This section collects densities for 16 crystals of space group P-6. The values are results of PBEsol calculations carried out with VASP 6.6.1. The mean atomic mass requires no calculation of the crystal. It is obtained from the formula alone.

| crystal | density (g/cm³) | mean atomic mass (u) |
|---|---|---|
| V3Al3As8 | 4.11 | 59.51 |
| VRu2N3 | 8.26 | 49.18 |
| Ti3Pt3Si2Ge | 10.66 | 95.29 |
| Ni3Pd3Si2Ge | 9.14 | 69.35 |
| Y6FeCu3 | 5.72 | 77.99 |
| Sc6SiSnB | 4.06 | 47.48 |
| V3In3N8 | 4.91 | 43.52 |
| Ta2VP3 | 8.45 | 84.29 |
| Pt6Si2Ge | 16.39 | 144.36 |
| Na3Ga2Tl3N6 | 6.93 | 64.69 |
| Ca3Ag3Sb2P | 5.97 | 79.82 |
| Pd4SiGe | 10.16 | 87.73 |
| YInH6O6 | 4.33 | 21.84 |
| Co3Mo3SiGe2 | 9.16 | 70.89 |
| TaNbMoP3 | 8.51 | 77.12 |
| Hf2Co12P7 | 9.11 | 61.00 |

The density and the mean atomic mass tend to rise together: a higher density usually comes with a higher mean atomic mass. Not every pair follows the rule. For Hf2Co12P7 the density is 9.11 g/cm³ and for Y6FeCu3 it is 5.72 g/cm³, yet the mean atomic mass of Hf2Co12P7 (61.00 u) is lower than that of Y6FeCu3 (77.99 u). The lower density of Y6FeCu3 comes entirely from the room its atoms occupy. Its volume per atom is 22.7 Å³, whereas that of Hf2Co12P7 is 11.1 Å³, and this more than offsets the heavier atoms of Y6FeCu3, because density is mean atomic mass divided by volume per atom. The comparison of Ni3Pd3Si2Ge with Ca3Ag3Sb2P also runs against the tendency. Although the density of Ni3Pd3Si2Ge is higher (9.14 g/cm³ against 5.97 g/cm³), its mean atomic mass of 69.35 u is lower than the 79.82 u found for Ca3Ag3Sb2P. The heavier atoms of Ca3Ag3Sb2P would by themselves make it denser than Ni3Pd3Si2Ge. However, its volume per atom of 22.2 Å³, compared with 12.6 Å³ for Ni3Pd3Si2Ge, is large enough that Ca3Ag3Sb2P ends up less dense. Density is the ratio of mass to volume, so this accounts for the difference completely.